Listed here are 10 films with (100) faces together with their band gap and electron affinity, which were computed with PBE using VASP.

```
crystal	crystal structure	film	band gap (eV)	electron affinity (eV)
CoCu2O3(100)	Pmmn	3.8 Å	0.189	5.69
ZrHfO4(100)	I-4m2	8.1 Å	3.930	2.79
Al5AsP4(100)	I-4	8.8 Å	0.616	4.62
Si2Ge3Sn(100)	I-4m2	6.1 Å, H-capped	1.036	3.48
HfGeO4(100)	I-4m2	5.8 Å	2.401	4.01
Cs2SeC2SN2(100)	–	8 Å, Se at the surface	3.783	1.54
GaIn2AsP2(100)	Imm2	6.2 Å	0.644	4.54
SnO2(100)	I-4	10.0 Å	1.768	6.15
SiGe2(100)	Pmn2_1	4.0 Å, H-capped	2.040	2.98
SiSn(100)	Pmma	4.2 Å, H-capped	1.744	3.23
```

There is a general tendency for the electron affinity to be smaller in crystals whose band gap is larger. The tendency does not hold for every pair. SnO2(100) has the larger band gap (1.768 eV against 0.644 eV for GaIn2AsP2(100)), yet its electron affinity of 6.15 eV is larger than that of GaIn2AsP2(100), at 4.54 eV. Among the entries, ZrHfO4(100) has the largest band gap at 3.930 eV, while CoCu2O3(100) has the smallest, at 0.189 eV.